Calculated density of states near the Fermi level and work function of films with (110) faces that contain oxygen

Below are 9 films with (110) faces that contain oxygen, each with its density of states near the Fermi level and work function as calculated with PBE in CP2K 2026.2. The crystal structures come from a prior relaxation with PBEsol.

```
crystal        crystal structure                    film  DOS within 0.2 eV of the Fermi level (states/eV per atom)  work function (eV)
HfTi2N2O(110)               I4mm                   6.5 Å                                                        0.5                2.27
ZrTi2N2O(110)               I4mm                   6.6 Å                                                        0.4                2.35
LaO(110)               rock salt                   9.0 Å                                                        0.6                2.37
NbO(110)                   Pm-3m                  10.9 Å                                                        0.5                3.21
TaWO4(110)                I4_1md                   9.8 Å                                                        0.3                4.88
CuPtO2(110)                 Pmna                   8.2 Å                                                        0.6                5.08
RuO2(110)                   Pa-3                   3.4 Å                                                        0.8                5.16
Ti3SO5(110)                    –  10 Å, S at the surface                                                        0.2                5.75
IrSnO4(110)               I4_1md                   6.9 Å                                                        0.4                6.33
```

The highest density of states near the Fermi level belongs to RuO2(110) (0.8 states/eV per atom), the lowest to Ti3SO5(110) (0.2 states/eV per atom). In this table, the work function and the density of states near the Fermi level show no clear relation. Averaged over the 3 crystals that contain titanium, the density of states near the Fermi level is 0.4 states/eV per atom, compared with 0.5 states/eV per atom for the rest.